Crystals that contain titanium and their calculated mean nearest-neighbour distance and density

The table below lists the mean nearest-neighbour distance and density of 18 crystals that contain titanium, calculated with r2SCAN in VASP 6.6.1. The mean atomic mass is not a calculated quantity but follows directly from the chemical formula.

```
crystal              mean atomic mass (u)  mean nearest-neighbour distance (Å)  density (g/cm³)
TiTa7 (P2/m)                          164                                2.850           15.172
TiTaNbCo9 (P4mm)                       71                                2.521           10.262
HfTiW2O8 (P1)                          60                                2.020            9.498
TiTa2WSi4Ge4 (C222)                    83                                2.550            9.174
Zr3TiZn8 (R3m)                         70                                2.704            7.266
TiCd (P4/nmm)                          80                                2.860            7.071
TiNbN2 (P2/m)                          42                                2.141            6.825
TiBeCo2 (Heusler)                      44                                2.401            6.808
Ti3WSi5Ge3 (P2)                        57                                2.549            6.567
TiNbAl5W (P4/mmm)                      57                                2.769            6.053
TiGa (P4/nmm)                          59                                2.820            5.994
Ti5TaAl2C4 (P3m1)                      44                                2.241            5.661
Zr2TiAl (R-3m)                         64                                2.948            5.333
TiMoSi4 (F222)                         43                                2.504            5.182
Ti2Si3Ge (P2/c)                        42                                2.554            4.842
MgTi4O8 (R-3m)                         26                                2.002            3.903
TiNbS4 (Pmn2_1)                        45                                2.403            3.825
LiTi2O4 (spinel)                       24                                1.999            3.736
```

Among the crystals considered, Zr2TiAl has the largest mean nearest-neighbour distance (2.948 Å) and LiTi2O4 the smallest (1.999 Å). Crystals with a larger mean nearest-neighbour distance tend to have a higher mean atomic mass as well. An exception is Ti2Si3Ge: its mean nearest-neighbour distance (2.554 Å) is larger than that of HfTiW2O8 (2.020 Å), yet its mean atomic mass (42 u) is lower than that of HfTiW2O8 (60 u). Comparable values of the mean nearest-neighbour distance (2.850 Å for TiTa7, 2.860 Å for TiCd) are accompanied by distinctly different values of the mean atomic mass (164 u and 80 u).

Whether each of these crystals can actually be prepared lies outside the scope of such calculations, and several of them are known only as hypothetical structures.